**Films with (110) faces: density of states near the Fermi level and net spin moment per atom**

Below are 11 films with (110) faces with their density of states near the Fermi level and net spin moment per atom. We computed them with PBE, using SIESTA 5.4.2.

\begin{tabular}{lrrrr}
\hline
crystal & crystal structure & film & DOS within 0.2 eV of the Fermi level (states/eV per atom) & net moment per atom (μB) \\
\hline
TiTaCoRu(110) & P4mm & 4.4 Å & 0.79 & 0.000 \\
CoNiSi2(110) & Pmm2 & 6.6 Å & 0.59 & 0.053 \\
V2Ni5Mo3Si5(110) & – & 10 Å, V at the surface & 1.36 & 0.324 \\
CoNiB(110) & Fmmm & 7.2 Å & 1.01 & 0.364 \\
AlCo2Pt(110) & – & 8 Å, Pt at the surface & 1.25 & 0.795 \\
FeCo3B2(110) & Fmm2 & 7.3 Å & 0.90 & 0.946 \\
MnAlNi2(110) & – & 8 Å, Mn at the surface & 0.62 & 1.060 \\
MnNi2Sn(110) & Heusler & 6.4 Å & 0.62 & 1.134 \\
Fe2Ni3(110) & I4/mmm & 7.1 Å & 1.10 & 1.533 \\
Fe2PdPt(110) & P4/mmm & 7.7 Å & 0.96 & 1.748 \\
Fe3CoNi2(110) & Pmmm & 8.2 Å & 1.03 & 1.874 \\
\hline
\end{tabular}

Knowing the net spin moment per atom of a crystal here does not tell much about its density of states near the Fermi level. For the 4 crystals that contain iron, the net spin moment per atom averages 1.525 μB. The remaining crystals average 0.533 μB. In net spin moment per atom, TiTaCoRu(110) sits at the bottom with 0.000 μB. Fe3CoNi2(110) sits at the top with 1.874 μB.